I calculated the volume per atom and minimum direct gap of 9 crystals of the ReO3 type with PBE, using VASP 6.6.1, and collect the results in the table below.

<table>
<tr><th>crystal</th><th>volume per atom (Å³)</th><th>minimum direct gap (eV)</th></tr>
<tr><td>AlF3</td><td>12.06</td><td>8.24</td></tr>
<tr><td>LuF3</td><td>19.18</td><td>7.62</td></tr>
<tr><td>YF3</td><td>20.95</td><td>7.60</td></tr>
<tr><td>LaF3</td><td>25.70</td><td>6.92</td></tr>
<tr><td>ScF3</td><td>16.85</td><td>6.60</td></tr>
<tr><td>InF3</td><td>18.43</td><td>4.06</td></tr>
<tr><td>SbF3</td><td>21.57</td><td>1.62</td></tr>
<tr><td>AlCl3</td><td>25.74</td><td>1.40</td></tr>
<tr><td>BiCl3</td><td>40.05</td><td>1.25</td></tr>
</table>

Crystals with a larger minimum direct gap tend to have a smaller volume per atom, although the trend is not strict. This does not hold for LuF3 and ScF3. Although LuF3 has the larger minimum direct gap (7.62 eV against 6.60 eV), its volume per atom (19.18 Å³) is larger than that of ScF3 (16.85 Å³). A further exception is found for YF3 and InF3: YF3 has the larger minimum direct gap (7.60 eV against 4.06 eV), yet its volume per atom of 20.95 Å³ is larger than the 18.43 Å³ of InF3.